**Calculated distance to the site's neighbours and substitution energy of point defects in crystals that contain germanium**

These are calculated values, not measured ones: distance to the site's neighbours and substitution energy for 10 point defects in crystals that contain germanium, computed with PBEsol using VASP.

| crystal | crystal structure | defect | mean distance to neighbours (Å) | substitution energy (eV) |
|---|---|---|---|---|
| Si4Ge2SnC3 | R3m | B-doped, cell of 30 atoms | 1.6402 | −0.86 |
| Si2GeN4 | P2_1/m | Ga-doped, cell of 28 atoms | 1.8768 | 1.01 |
| Si6GeC5 | Pmm2 | Al-doped, cell of 48 atoms | 2.0088 | 0.06 |
| Si2GeC | Pmm2 | N-doped, cell of 32 atoms | 2.0206 | −0.95 |
| Hf3Ge3N8 | R3 | O-doped, cell of 28 atoms | 2.0444 | −1.40 |
| ZnCu2GeS4 | I-42m | Si-doped, cell of 40 atoms | 2.1620 | −0.82 |
| Si5Ge | P2/m | As-doped, cell of 24 atoms | 2.4500 | 0.36 |
| Co8Si7Ge | R3 | Ni-doped, cell of 32 atoms | 2.5315 | 0.18 |
| Si2GeSn | R3m | Sb-doped, cell of 28 atoms | 2.6074 | 0.49 |
| CoGe | P2_13 | Ga-doped, cell of 32 atoms | 2.6313 | −0.14 |

The extremes of the distance to the site's neighbours are Ga-doped CoGe at 2.6313 Å and B-doped Si4Ge2SnC3 at 1.6402 Å. For this set, knowing the substitution energy tells you little about the distance to the site's neighbours. Of these crystals, 3 contain carbon. Their mean distance to the site's neighbours is 1.8899 Å, while the others have a mean of 2.3291 Å. All defects here are neutral. Their energies refer to atoms exchanged with the pure elements.